# Calculated minimum direct gap, ionisation energy and surface energy of films that contain oxygen

The values below are calculated with PBEsol in GPAW and cover the minimum direct gap, ionisation energy and surface energy of 8 films that contain oxygen.

```
crystal         crystal structure    film  minimum direct gap (eV)  ionisation energy (eV)  surface energy (J/m²)
RbTlO(100)                 P4/nmm  12.7 Å                    1.066                   3.501                    0.1
Zn2SO(010)                     Cm  10.4 Å                    1.932                   6.169                    0.5
Ta2O5(110)                   Cmmm   7.3 Å                    3.439                   6.664                    0.7
Zn2GeO4(110)                I-42d   5.0 Å                    2.446                   7.910                    0.8
HfTiO4(010)                    Pc   4.7 Å                    3.857                   7.814                    1.0
ZnWO4(001)                   P2/c   7.4 Å                    2.056                   7.593                    1.2
Sc2TiSiO7(010)                 Cm  13.0 Å                    3.824                   6.292                    1.3
Mg2SiO4(010)                 Pbam   8.8 Å                    3.653                   5.928                    1.7
```

The surface energy and the minimum direct gap follow a common tendency, with a higher surface energy generally going with a larger minimum direct gap. ZnWO4(001) departs from this trend: its surface energy is higher than that of Ta2O5(110) (1.2 J/m² against 0.7 J/m²), yet its minimum direct gap is smaller (2.056 eV against 3.439 eV). HfTiO4(010) has the largest minimum direct gap in the table (3.857 eV), and RbTlO(100) has the smallest minimum direct gap (1.066 eV).